Calculated values of volume per atom and density follow for 10 crystals of space group I-42m. Method: PET-OMat-S. Program: UPET. Note on the mass column: it is taken from the formula and was not calculated.

| crystal | volume per atom (Å³) | mean atomic mass (u) | density (g/cm³) |
|---|---|---|---|
| Hf3SnO8 | 11.43 | 65.2 | 9.473 |
| Au3AsSe4 | 26.49 | 122.7 | 7.693 |
| Pd4PtRuSi6 | 16.09 | 74.2 | 7.655 |
| Zr2HfSnO8 | 11.59 | 50.6 | 7.257 |
| La4Mn3FeSi4 | 20.77 | 74.1 | 5.921 |
| GaIn3Se4 | 27.91 | 91.3 | 5.429 |
| MgZnCd2Te4 | 34.09 | 103.1 | 5.023 |
| La2CrO6 | 16.01 | 47.3 | 4.907 |
| MgIn2Se4 | 29.62 | 81.4 | 4.564 |
| Al4Ga4P3N5 | 14.25 | 34.4 | 4.005 |

In most cases, a larger volume per atom goes with a higher mean atomic mass. La2CrO6 and Hf3SnO8 go against this. La2CrO6 has the larger volume per atom (16.01 Å³ against 11.43 Å³), yet its mean atomic mass is lower: 47.3 u against 65.2 u. Caveat: a calculated result does not mean the crystal can be made. Some of these crystals exist only on paper.